Volume per atom and maximum atomic spin moment of crystals of space group P-3m1

The table below lists the volume per atom and maximum atomic spin moment of 21 crystals of space group P-3m1, calculated with PBE+U in VASP. The column of mean atomic masses is derived from the formulas and is independent of the calculations.

| crystal | mean atomic mass (u) | volume per atom (Å³) | max. spin moment of an atom (μB) |
|---|---|---|---|
| RbFeS2O8 | 27.8 | 16.0 | 4.4 |
| NaFeS2O8 | 22.6 | 13.2 | 4.4 |
| Sr5Cr3Fe2O14 | 38.7 | 13.7 | 4.2 |
| Sr3HfMn2O9 | 46.3 | 12.7 | 3.0 |
| Rb2Cr2Al2O7 | 33.9 | 21.0 | 2.9 |
| K2Cr2In2O7 | 40.3 | 24.8 | 2.9 |
| K2Cr2Al2O7 | 26.8 | 20.1 | 2.9 |
| Sr5Cr5O14 | 38.4 | 13.6 | 2.9 |
| Sr5VCr4O14 | 38.4 | 13.6 | 2.8 |
| Ba3Nb2CrO9 | 52.9 | 13.8 | 2.8 |
| Cs4V5O12 | 46.6 | 14.7 | 2.6 |
| Li6TiCr2F18 | 19.8 | 10.9 | 2.0 |
| Rb3V2NiO8 | 38.9 | 16.8 | 1.8 |
| Ca3Ta2NiO9 | 45.7 | 12.6 | 1.8 |
| V2Ag4O7 | 49.6 | 17.5 | 0.0 |
| Sr3V2ZnO9 | 38.3 | 12.2 | 0.0 |
| Ba3V2CdO9 | 51.4 | 13.8 | 0.0 |
| BaV2Be2O8 | 29.6 | 15.0 | 0.0 |
| Cs3LuV2O8 | 57.4 | 19.5 | 0.0 |
| Na3YV2O8 | 27.7 | 15.2 | 0.0 |
| Ba5V4O15 | 47.1 | 13.6 | 0.0 |

Plotted against each other, the mean atomic mass and the volume per atom of these crystals scatter without a clear trend. At 24.8 Å³, the volume per atom of K2Cr2In2O7 is the largest listed, whereas that of Li6TiCr2F18, at 10.9 Å³, is the smallest.